This section reports calculated effective electron mass and lattice parameter b for 14 crystals of space group Pnma. All values come from rev-vdW-DF2 calculations carried out in Quantum ESPRESSO 7.5.

| crystal | electron mass (mₑ) | b (Å) |
|---|---|---|
| SnS | 0.19 | 4.017 |
| GeSe | 0.23 | 3.905 |
| GeS | 0.26 | 3.687 |
| BiSI | 0.33 | 4.179 |
| SbSI | 0.33 | 4.095 |
| P2S3 | 0.34 | 3.377 |
| PbICl | 0.38 | 4.624 |
| Y2Se3 | 0.42 | 4.006 |
| SnICl | 0.46 | 4.386 |
| BiSCl | 0.76 | 4.003 |
| BePbF4 | 0.80 | 5.389 |
| GeF2 | 1.00 | 5.325 |
| BeGeF4 | 1.04 | 5.207 |
| MoS3 | 1.08 | 4.443 |

The effective electron mass ranges from 0.19 mₑ for SnS up to 1.08 mₑ for MoS3. Crystals with a larger lattice parameter b tend, on the whole, to have a larger effective electron mass as well. An exception is SnS compared with P2S3: although the lattice parameter b of SnS is larger (4.017 Å against 3.377 Å), its effective electron mass is smaller (0.19 mₑ against 0.34 mₑ).